The data cover 9 point defects in crystals that contain barium. For each one the table gives the maximum atomic spin moment and gap between filled and empty levels. We calculated them with r2SCAN, using VASP. Structure relaxation was done with PBEsol prior to the calculations listed here.

```
crystal	crystal structure	defect	max. spin moment of an atom (μB)	gap between filled and empty levels (eV)
BaLiH3	cubic perovskite	H vacancy, cell of 39 atoms	0.025	0.4
Ba2BrClF2	P4mm	F vacancy, cell of 23 atoms	0.032	0.8
BaClF	P4/nmm	F vacancy, cell of 23 atoms	0.032	0.8
BaSrTiO4	I4mm	Ba vacancy, cell of 34 atoms	0.160	0.0
Ba2TeS	R-3m	14.3% As, −0.75% biaxial strain in the (0001) plane	0.334	0.2
BaCl2	Pnma	12.5% La	0.392	0.4
Ba2LaNbO6	I4/m	La vacancy, cell of 39 atoms	0.481	0.0
Ba2TiMnO6	Fm-3m	Pb-doped, cell of 40 atoms	2.727	1.4
BaLa2MnS5	I4/mcm	Lu-doped, cell of 36 atoms	4.130	0.9
```

Knowing the maximum atomic spin moment of a crystal here does not help predict its gap between filled and empty levels. The largest maximum atomic spin moment belongs to Lu-doped BaLa2MnS5 (4.130 μB). The smallest maximum atomic spin moment belongs to the H vacancy in BaLiH3 (0.025 μB).